The maximum atomic spin moment and density of states near the Fermi level of crystals of space group P-6m2 from calculations

For 13 crystals of space group P-6m2, we compute the maximum atomic spin moment and density of states near the Fermi level with PBE, using CP2K, and collect the results in the table below.

```
crystal     max. spin moment of an atom (μB)  DOS within 0.2 eV of the Fermi level (states/eV per atom)
Mn6InSn                                  2.0                                                      0.996
Mn6GaSn                                  2.2                                                      1.030
Mn6AlSn                                  2.2                                                      1.012
Mg3CuS4                                  0.0                                                      0.663
Fe2TeS                                   2.6                                                      1.047
Cr2TeSe                                  4.2                                                      0.436
Co2Ni2SiGe                               0.5                                                      0.689
Co2CuRu                                  1.3                                                      0.952
Mn3Al3IrSn                               2.3                                                      0.765
Co3Ge2                                   1.1                                                      0.923
Mn2PbSb                                  3.9                                                      0.477
MgVHg6                                   3.6                                                      0.630
Co2NiCu                                  1.7                                                      0.912
```

At 4.2 μB, the maximum atomic spin moment of Cr2TeSe is the largest maximum atomic spin moment in the table. The smallest maximum atomic spin moment belongs to Mg3CuS4, with 0.0 μB. We find no clear connection between the density of states near the Fermi level and the maximum atomic spin moment of these crystals. Averaged over the 3 crystals that contain copper, the maximum atomic spin moment is 1.0 μB. For the remaining crystals, the mean is 2.5 μB.